All entries in the table below, the substitution energy and distance to the site's neighbours of 14 point defects in crystals that contain tungsten, are results of calculations with PBE+D3(BJ) performed in VASP 6.6.1.

| crystal | crystal structure | defect | substitution energy (eV) | mean distance to neighbours (Å) |
|---|---|---|---|---|
| VWSe2S2 | P-6m2 | Sb-doped, cell of 24 atoms | 1.5 | 2.779 |
| WTeSe | P6_3mc | P-doped, cell of 24 atoms | 0.9 | 2.411 |
| WSeS | P-6m2 | V-doped, cell of 24 atoms | -0.2 | 2.369 |
| WMo3S8 | P-6m2 | Nb-doped, cell of 48 atoms | -0.6 | 2.431 |
| TaWS4 | P-3m1 | Nb-doped, cell of 36 atoms | 0.0 | 2.451 |
| W4Se7S | P3m1 | Ga-doped, cell of 36 atoms | 3.6 | 2.611 |
| NbWS4 | P-6m2 | Ta-doped, cell of 24 atoms | 0.0 | 2.446 |
| NbWSe4 | P-3m1 | V-doped, cell of 36 atoms | -0.3 | 2.500 |
| WMoSe3S | P3m1 | Ga-doped, cell of 36 atoms | 3.8 | 2.572 |
| W2Mo2SeS7 | P3m1 | Te-doped, cell of 48 atoms | 1.5 | 2.701 |
| W3MoS8 | Pmm2 | Nb-doped, cell of 24 atoms | -0.7 | 2.435 |
| WMoSe4 | P-6m2 | Cl-doped, −1.6% biaxial strain in the (0001) plane, cell of 24 atoms | 0.7 | 2.486 |
| Nb2W2Se7S | Pm | As-doped, cell of 24 atoms | 1.6 | 2.608 |
| WMo3Se2S6 | P3m1 | As-doped, cell of 36 atoms | 1.6 | 2.542 |

In this set, no crystal exceeds Ga-doped WMoSe3S in substitution energy (3.8 eV), and none falls below Nb-doped W3MoS8 (-0.7 eV). As a rule, crystals with a larger distance to the site's neighbours also tend to have a higher substitution energy, though the tendency is not strict.

One exception is V-doped NbWSe4: its distance to the site's neighbours of 2.500 Å is larger than that of P-doped WTeSe (2.411 Å), but its substitution energy, -0.3 eV, is lower than the 0.9 eV of P-doped WTeSe. Another case is Sb-doped VWSe2S2 compared with Ga-doped WMoSe3S. Although Sb-doped VWSe2S2 has a larger distance to the site's neighbours (2.779 Å versus 2.572 Å), its substitution energy (1.5 eV) is lower than that of Ga-doped WMoSe3S (3.8 eV). If we separate out the 10 crystals that contain selenium, their mean substitution energy comes to 1.5 eV, while the rest average -0.3 eV. With a distance to the site's neighbours of 2.611 Å for Ga-doped W4Se7S and 2.608 Å for As-doped Nb2W2Se7S, the two crystals are close in this respect, but their substitution energy values of 3.6 eV and 1.6 eV are clearly apart.

We treat the defects as neutral, and take the pure elements as the source and sink of the exchanged atoms.